**Calculated maximum shift of a host atom, defect formation energy and gap between filled and empty levels of point defects in crystals that contain aluminium**

For this screening we calculated the maximum shift of a host atom, defect formation energy and gap between filled and empty levels of 9 point defects in crystals that contain aluminium using PBE as implemented in the unnamed plane-wave code, and the results are collected in the table.

| crystal | crystal structure | defect | max. shift of a host atom (Å) | defect formation energy (eV) | gap between filled and empty levels (eV) |
|---|---|---|---|---|---|
| GaAlN2 | P3m1 | Al interstitial, +2% biaxial strain in the (0001) plane, cell of 33 atoms | 1.292 | 6.93 | 0.00 |
| InAlN2 | Cm | In interstitial, cell of 37 atoms | 1.283 | 7.65 | 0.00 |
| Al5Sb2As2P | Cm | Al vacancy (next to 1 As, 1 P and 2 Sb), cell of 29 atoms | 0.433 | 2.88 | 0.00 |
| AlGa5As6 | R3 | Al vacancy, cell of 47 atoms | 0.281 | 3.45 | 0.00 |
| AlN | wurtzite | Al vacancy, cell of 35 atoms | 0.222 | 9.11 | 0.35 |
| AlGa3In2N6 | P3m1 | In vacancy (site 1 of 2), cell of 35 atoms | 0.201 | 5.42 | 0.03 |
| Al4SbAs2P | P-42m | As-on-Sb antisite, cell of 64 atoms | 0.138 | −0.90 | 0.74 |
| GaAlAs2 | P-4m2 | As-on-Ga antisite, cell of 32 atoms | 0.129 | 1.90 | 0.22 |
| GaAlSb2 | R3m | Al-on-Ga antisite, cell of 28 atoms | 0.003 | −0.03 | 0.30 |

Splitting the table helps here: crystals that contain antimony (3 of them) average 0.35 eV in gap between filled and empty levels, the remaining ones 0.10 eV. Crystals with a larger maximum shift of a host atom mostly have a smaller gap between filled and empty levels, though the trend is not strict. An exception to this trend shows up with the Al vacancy in AlN and the As-on-Ga antisite in GaAlAs2. Although the Al vacancy in AlN has the larger maximum shift of a host atom of the two (0.222 Å against 0.129 Å), its gap between filled and empty levels is larger, at 0.35 eV against 0.22 eV. The defects are neutral, and their energies refer to atoms exchanged with the pure elements.